The mean nearest-neighbour distance, elastic constant C13 and elastic constant C12 of crystals that contain niobium

For a first look at crystals that contain niobium, the table shows the mean nearest-neighbour distance, elastic constant C13 and elastic constant C12 of 19 of them, as calculated with PET-OMat-S in UPET 0.3.1. The mean atomic mass only depends on which atoms are in the formula, so it is not part of the calculated results.

| crystal | structure | mean nearest-neighbour distance (Å) | mean atomic mass (u) | C13 (GPa) | C12 (GPa) |
|---|---|---|---|---|---|
| NbCu | WC type | 2.7818 | 78.2 | 82.2 | 200.2 |
| TiTa2Nb2N5 | R3m | 2.1797 | 66.6 | 265.8 | 164.5 |
| TaNbN | P4/nmm | 2.2100 | 96.0 | 201.9 | 196.7 |
| NbCr4MoC6 | P-6m2 | 2.0788 | 39.1 | 199.6 | 155.3 |
| NbMo | R-3m | 2.7462 | 94.4 | 145.8 | 146.6 |
| TaNbCN | P-6 | 2.1130 | 75.0 | 142.4 | 201.0 |
| TiNbMn2O6 | R3 | 2.0007 | 34.7 | 106.5 | 136.5 |
| Nb2CrN3 | P-6m2 | 2.1757 | 46.6 | 129.4 | 139.2 |
| TiNbCoSi2 | I-4m2 | 2.4400 | 51.2 | 107.2 | 117.2 |
| HfTaNb2N4 | P-6m2 | 2.2209 | 75.2 | 195.0 | 207.0 |
| TaNbCo4 | P-6m2 | 2.4967 | 84.9 | 126.8 | 138.8 |
| Ti2TaNbRu4 | P4/mmm | 2.7055 | 96.7 | 180.4 | 160.8 |
| TiNb3C2N2 | P-6m2 | 2.2012 | 47.3 | 156.0 | 167.9 |
| Ba2NbAlSe6 | P4/mmm | 2.7424 | 86.8 | 35.9 | 33.1 |
| TaNb3 | P4/mmm | 2.8728 | 114.9 | 147.6 | 147.9 |
| Li8NbO6 | R-3 | 1.9395 | 16.3 | 58.2 | 82.3 |
| NbAlC2 | P-6 | 2.0943 | 36.0 | 131.0 | 155.1 |
| Nb3Co12W | P4/mmm | 2.5405 | 73.1 | 161.6 | 161.1 |
| ScNbFe4 | P-6m2 | 2.5558 | 60.2 | 72.8 | 67.7 |

There is a tendency here: a higher elastic constant C13 usually goes along with a higher elastic constant C12. TaNb3 and NbCu go against this. With 147.6 GPa, TaNb3 has the higher elastic constant C13 (for NbCu it is 82.2 GPa), but the elastic constant C12 of TaNb3, 147.9 GPa, is lower than that of NbCu, 200.2 GPa. If you take only the 7 crystals that contain tantalum, their elastic constant C13 averages 180.0 GPa, compared with 115.5 GPa for the rest.